The following table summarizes calculated band gaps for 13 crystals of space group R-3. The calculations employed r2SCAN as implemented in VASP. The mean atomic mass listed in the table is derived from the composition rather than from the calculations.

| crystal | band gap (eV) | mean atomic mass (u) |
|---|---|---|
| Li8PtO6 | 2.59 | 23.1 |
| CaCdC2O6 | 4.21 | 27.3 |
| LiNbO3 | 4.40 | 29.6 |
| CdTiO3 | 3.48 | 41.7 |
| TaAl10Cu | 0.00 | 42.9 |
| KAuC2N2 | 2.90 | 48.0 |
| W3SeO12 | 2.27 | 51.4 |
| CoPtBr6 | 0.95 | 91.7 |
| Y3Pd4 | 0.00 | 98.9 |
| Sb | 0.00 | 121.8 |
| Ta3Nb3GaPt | 0.00 | 135.8 |
| Y3Pt4 | 0.00 | 149.6 |
| TaW6 | 0.00 | 183.4 |

A higher mean atomic mass is, for the most part, accompanied by a smaller band gap. One departure from the trend concerns CoPtBr6 and TaAl10Cu: the mean atomic mass of CoPtBr6 is higher (91.7 u versus 42.9 u), yet its band gap (0.95 eV) is larger than that of TaAl10Cu (0.00 eV). The 5 crystals that contain oxygen have a mean band gap of 3.39 eV, compared with 0.48 eV for the remaining entries.

Calculations of this kind do not establish whether all of these crystals can be synthesised, and some of them exist only as hypothetical structures.